Crystals that contain oxygen: mean nearest-neighbour distance and minimum direct gap

So far, 7 crystals that contain oxygen have been calculated with PBEsol+D3(BJ) in SIESTA, and their mean nearest-neighbour distance and minimum direct gap are listed in the table.

```
crystal	mean nearest-neighbour distance (Å)	minimum direct gap (eV)
Ag4SO (P-43m)	2.072	0.9
MgZn2O3 (P-3m1)	2.102	2.1
Ga2O3 (R-3c)	1.932	2.8
Mg3ZnO4 (Pm-3m)	2.104	3.5
LaAlO3 (R-3c)	2.009	3.8
ZnCdS2O8 (Amm2)	1.607	3.9
BaMgC2O6 (R-3m)	1.533	4.1
```

Ranked by mean nearest-neighbour distance, Mg3ZnO4 stands at the top with 2.104 Å and BaMgC2O6 at the bottom with 1.533 Å. Crystals with a larger minimum direct gap mostly have a smaller mean nearest-neighbour distance, though not in every case. For Mg3ZnO4 and Ag4SO, things go the other way: Mg3ZnO4 leads in minimum direct gap with 3.5 eV against 0.9 eV, but its mean nearest-neighbour distance is larger, at 2.104 Å compared with 2.072 Å.